Calculated density and volume per atom of crystals that contain lead

The table lists the calculated density and volume per atom of 17 crystals that contain lead, obtained with WC in GPAW 26.7.0.

| crystal | structure | density (g/cm³) | volume per atom (Å³) |
|---|---|---|---|
| Li8PbO6 | R-3 | 4.2 | 9.4 |
| Sr6SnPbO2 | Fm-3m | 5.5 | 26.7 |
| GePbP2 | I-42d | 6.2 | 23.0 |
| Li2HfPbSe4 | Pmm2 | 6.5 | 22.9 |
| PbAs2O6 | P-31m | 6.5 | 12.8 |
| PbSnS2 | R-3m | 6.6 | 24.6 |
| PbTe | P6_3/mmc | 6.7 | 41.3 |
| SrCu4PbO4 | I-4m2 | 7.0 | 14.5 |
| Ba2ZrPbO6 | Fm-3m | 7.4 | 15.1 |
| CdPbTe2 | Pmn2_1 | 7.7 | 30.9 |
| PbS | rock salt | 7.8 | 25.6 |
| SrGe2PbO6 | Fm-3m | 7.9 | 11.2 |
| PbTe | NiAs type | 8.2 | 33.8 |
| HgPbSe | P4/nmm | 9.8 | 27.4 |
| YPb3 | Cu3Au type | 10.6 | 27.7 |
| NbRhPb | half-Heusler | 11.1 | 20.1 |
| Au2Pb | cubic Laves | 15.6 | 21.3 |

Density and volume per atom are not clearly related in these crystals. The density of a crystal equals its mean atomic mass divided by its volume per atom. With the mass in u and the volume in Å³, multiplying by 1.6605 gives g/cm³. The density of PbSnS2 (6.6 g/cm³) is close to that of PbTe (P6_3/mmc) (6.7 g/cm³), while the volume per atom is 24.6 Å³ and 41.3 Å³ respectively. Of the crystals listed, Au2Pb has the highest density (15.6 g/cm³) and Li8PbO6 the lowest density (4.2 g/cm³). The mean density is 6.4 g/cm³ for the 6 crystals that contain oxygen and 8.8 g/cm³ for the remainder.